Here you find 9 sheets that contain cadmium with their electron affinity, ionisation energy and band gap, each calculated with HSE06 in VASP. A separate PBE+D3(BJ) relaxation fixed the crystal structures before this step.

```
crystal                              form  electron affinity (eV)  ionisation energy (eV)  band gap (eV)
CdF2                   parallel, F over F                     4.7                   10.37            5.7
CdBr2                            3 layers                     3.8                    8.03            4.2
CdCl2       parallel, Cl over a deeper Cl                     3.8                    8.94            5.2
CdI2                             3 layers                     3.6                    6.92            3.3
CdPbI4                           2 layers                     3.6                    6.65            3.0
Cd2AsI                       single layer                     3.5                    4.58            1.1
ZnCdP2S6                     single layer                     3.5                    6.83            3.4
MgCdCl4                          2 layers                     3.3                    8.85            5.6
MgCdBr2Cl2                   single layer                     3.2                    8.12            4.9
```

You can see a tendency for the ionisation energy to be higher where the band gap is larger. ZnCdP2S6 does not fit this tendency: its band gap is larger than that of CdI2 (3.4 eV against 3.3 eV), yet its ionisation energy is lower, 6.83 eV against 6.92 eV. The 3 crystals that contain iodine have a mean ionisation energy of 6.05 eV. The others average 8.52 eV.